## Density of states near the Fermi level, lattice parameter c, longitudinal speed of sound and bulk modulus of crystals of space group C222, calculated values

Using VASP at the PBEsol level, I obtained the density of states near the Fermi level, lattice parameter c, longitudinal speed of sound and bulk modulus of 7 crystals of space group C222, as listed below.

```
crystal,DOS within 0.2 eV of the Fermi level (states/eV per atom),c (Å),longitudinal speed of sound (km/s),bulk modulus (GPa)
Ti2NbGe6,0.35,6.757,6.200,139
Ti2VGe6,0.40,6.681,6.213,135
NbW2Si6,0.24,6.536,7.157,218
Ti2TaGe6,0.34,6.753,5.843,142
Ta2MoSi6,0.31,6.526,7.035,205
NbMo2Si6,0.28,6.528,8.288,209
AuPdSn8,0.39,6.432,3.334,65
```

Crystals with a higher bulk modulus mostly have a higher longitudinal speed of sound as well. One counterexample is Ti2TaGe6 compared with Ti2VGe6. Its bulk modulus is higher (142 GPa versus 135 GPa), while its longitudinal speed of sound is lower (5.843 km/s versus 6.213 km/s). I average the longitudinal speed of sound separately: 7.493 km/s for the 3 crystals that contain silicon, and 5.397 km/s for the rest.